**Crystals that contain ruthenium compared by mean nearest-neighbour distance, maximum atomic spin moment, density and formation energy**

For 13 crystals that contain ruthenium, the mean nearest-neighbour distance, maximum atomic spin moment, density and formation energy given here were calculated with PBEsol, using VASP 6.6.1.

| crystal | structure | mean nearest-neighbour distance (Å) | max. spin moment of an atom (μB) | density (g/cm³) | formation energy (eV/atom) |
|---|---|---|---|---|---|
| Co2NiRu3 | Cmmm | 2.5364 | 0.82 | 11.2 | 0.1599 |
| Al6Co2Pt2RhRu | I4mm | 2.5268 | 0.42 | 9.4 | -0.8332 |
| Al5CoCuIrRu2 | Pm | 2.5136 | 0.19 | 8.4 | -0.6621 |
| Fe3NiPtRu | P4mm | 2.4719 | 2.73 | 11.8 | 0.0933 |
| FeCo3Ni6Ru2 | Cm | 2.4620 | 2.24 | 9.9 | 0.0808 |
| Co3Ru | R-3m | 2.4595 | 1.62 | 10.3 | 0.1540 |
| Co6Ru | Cmcm | 2.3196 | 1.63 | 9.4 | 0.3604 |
| Sr2RuBiO6 | Fm-3m | 2.1704 | 1.98 | 6.6 | -1.8355 |
| BaSrZrRuO6 | F-43m | 2.1634 | 1.38 | 6.4 | -2.6567 |
| ZrRuPb2O6 | P4/mmm | 2.1580 | 0.87 | 8.9 | -1.7575 |
| LaRu2BiO6 | R32 | 2.0918 | 0.74 | 8.9 | -1.6251 |
| NaLaRu2O6 | P4/mmm | 2.0794 | 0.22 | 6.5 | -1.7879 |
| Ti2TaRuO8 | Pmmm | 1.9664 | 0.90 | 6.5 | -2.5431 |

- With 0.3604 eV/atom, Co6Ru shows the highest formation energy of the set, while BaSrZrRuO6, with -2.6567 eV/atom, shows the lowest.
- Crystals with a higher formation energy tend, on the whole, to have a higher density as well.
- One departure from this pattern concerns Co6Ru and Fe3NiPtRu. The formation energy of Co6Ru is higher (0.3604 eV/atom against 0.0933 eV/atom), while its density is lower (9.4 g/cm³ against 11.8 g/cm³).
- A mean formation energy of -2.0343 eV/atom is found for the 6 entries that contain oxygen, compared with -0.0924 eV/atom for the rest of the table.